Films that contain lead: band gap, surface energy and density of states near the Fermi level

Calculations with PBE in Quantum ESPRESSO 7.5 gave the band gap, surface energy and density of states near the Fermi level listed here. The table holds 6 films that contain lead.

| crystal | crystal structure | film | band gap (eV) | surface energy (J/m²) | DOS within 0.2 eV of the Fermi level (states/eV per atom) |
|---|---|---|---|---|---|
| ZnCu2PbS4(100) | I-4 | 13.9 Å | 0.00 | 0.63 | 0.683 |
| AuSn2Pb2(100) | Aea2 | 6.9 Å | 0.00 | 0.41 | 0.538 |
| Sr2Pb3(100) | P4/mbm | 8.4 Å | 0.00 | 0.50 | 0.734 |
| LiCuPb(11-20) | P6_3/mmc | 7.0 Å | 0.00 | 0.64 | 0.415 |
| InPbTe2(11-20) | R-3m | 4.5 Å | 0.00 | 0.15 | 0.468 |
| MgPb(001) | C2/m | 10.7 Å | 0.00 | 0.37 | 0.506 |

The highest surface energy in the table belongs to LiCuPb(11-20). The lowest belongs to InPbTe2(11-20). Knowing the surface energy of a crystal here does not help to guess its density of states near the Fermi level. Compare ZnCu2PbS4(100) and LiCuPb(11-20). The surface energy is almost equal (0.63 J/m², 0.64 J/m²). The density of states near the Fermi level is not (0.683 states/eV per atom, 0.415 states/eV per atom).